**Calculated change in volume per atom and distance to the site's neighbours of copper-doped crystals**

The change in volume per atom and distance to the site's neighbours of 9 copper-doped crystals were calculated with r2SCAN, using the unnamed plane-wave code, and are collected in the table.

```
crystal,crystal structure,defect,change in volume (%),mean distance to neighbours (Å)
ZrNi3,P6_3/mmc,"Cu-doped, cell of 24 atoms",0.6,2.635
NiTe,NiAs type,"Cu-doped, +0.5% biaxial strain in the (0001) plane, cell of 32 atoms",0.4,2.697
NiO,R-3m,"Cu-doped, cell of 28 atoms",0.2,2.114
Zn2Cd2HgS5,R3m,"Cu-doped, cell of 40 atoms",-0.5,2.355
Co3Rh,Cu3Au type,"Cu-doped, cell of 32 atoms",-0.7,2.536
Al2Au,antifluorite,"Cu-doped, cell of 48 atoms",-0.8,2.498
GaFe2AgTe4,I-42m,"Cu-doped, cell of 32 atoms",-0.8,2.580
MgCd5Te6,P3m1,"Cu-doped, cell of 36 atoms",-1.9,2.603
CdHg2Te3,C2,"Cu-doped, cell of 24 atoms",-3.4,2.525
```

Across this table, the change in volume per atom gives no clear guide to the distance to the site's neighbours. Of all the entries, Cu-doped NiTe has the largest distance to the site's neighbours, at 2.697 Å. The smallest is that of Cu-doped NiO, at 2.114 Å.